## Computed mean nearest-neighbour distance and maximum zone-centre phonon frequency without LO shift of crystals that contain rhenium

We computed mean nearest-neighbour distance and maximum zone-centre phonon frequency without LO shift with SevenNet-0 in SevenNet for 12 crystals that contain rhenium, and the table gives the results. The mean atomic mass in the table is not a calculated result: it follows directly from the chemical formula.

| crystal | mean nearest-neighbour distance (Å) | mean atomic mass (u) | max. phonon at Γ, no LO shift (cm⁻¹) |
|---|---|---|---|
| Re2W (Fmmm) | 2.664 | 185.4 | 171.2 |
| TiRe7 (P2/m) | 2.668 | 168.9 | 256.2 |
| GaPt2Re (Heusler) | 2.735 | 161.5 | 81.1 |
| ScRe6Sn6 (P6/mmm) | 2.808 | 144.2 | 227.0 |
| Ba2MnReSb4 (I-4m2) | 3.025 | 125.4 | 173.5 |
| ZrHfRe2Si2 (Pm) | 2.585 | 116.4 | 433.6 |
| ZrHfRe2Si2 (P-62m) | 2.587 | 116.4 | 446.6 |
| ReTeS (F-43m) | 2.503 | 115.3 | 393.0 |
| Fe8ReW3 (P3m1) | 2.436 | 98.7 | 444.8 |
| FeCoNiRe (Pmmm) | 2.539 | 89.9 | 230.6 |
| ReO3 (ReO3 type) | 1.896 | 58.6 | 596.0 |
| Re2MoTeO12 (P4mm) | 1.874 | 49.2 | 896.9 |

For most of these crystals, a higher maximum zone-centre phonon frequency without LO shift goes along with a smaller mean nearest-neighbour distance. The tendency does not hold for ZrHfRe2Si2 (P-62m) and ReTeS. The maximum zone-centre phonon frequency without LO shift is 446.6 cm⁻¹ for ZrHfRe2Si2 (P-62m) and 393.0 cm⁻¹ for ReTeS, while the mean nearest-neighbour distance is 2.587 Å and 2.503 Å respectively, so the mean nearest-neighbour distance of ZrHfRe2Si2 (P-62m) is larger. The highest maximum zone-centre phonon frequency without LO shift in the table belongs to Re2MoTeO12 (896.9 cm⁻¹), the lowest to GaPt2Re (81.1 cm⁻¹).